Calculated work function and density of states near the Fermi level of films with (001) faces

For 8 films with (001) faces, the table gives the work function and density of states near the Fermi level as calculated with LDA in Quantum ESPRESSO. We use crystal structures that were previously relaxed with r2SCAN.

| crystal | crystal structure | film | work function (eV) | DOS within 0.2 eV of the Fermi level (states/eV per atom) |
|---|---|---|---|---|
| Cu2Pt(001) | P2_1/m | 12.8 Å | 5.598 | 0.46 |
| Pd4Se(001) | P-42_1c | 11.3 Å | 5.120 | 0.66 |
| PtSi(001) | Pnma | 8.9 Å | 5.023 | 0.39 |
| NiSi(001) | P2_13 | 8.9 Å | 4.965 | 0.31 |
| AlMoB(001) | Cmcm | 6.2 Å | 4.659 | 0.69 |
| HfSi(001) | Pnma | 10.4 Å | 4.260 | 0.63 |
| ZrSi(001) | Pnma | 7.9 Å | 4.129 | 0.92 |
| Nb2W(001) | I4/mmm | 19.4 Å | 4.102 | 1.07 |

Cu2Pt(001) has the largest work function in the table (5.598 eV), and Nb2W(001) has the smallest work function (4.102 eV). The data show a broad trend in which the density of states near the Fermi level is lower where the work function is larger. The tendency does not hold for Cu2Pt(001) and NiSi(001). With a work function of 5.598 eV, Cu2Pt(001) exceeds NiSi(001) (4.965 eV) in this respect, but its density of states near the Fermi level of 0.46 states/eV per atom is higher than that of NiSi(001), which is 0.31 states/eV per atom.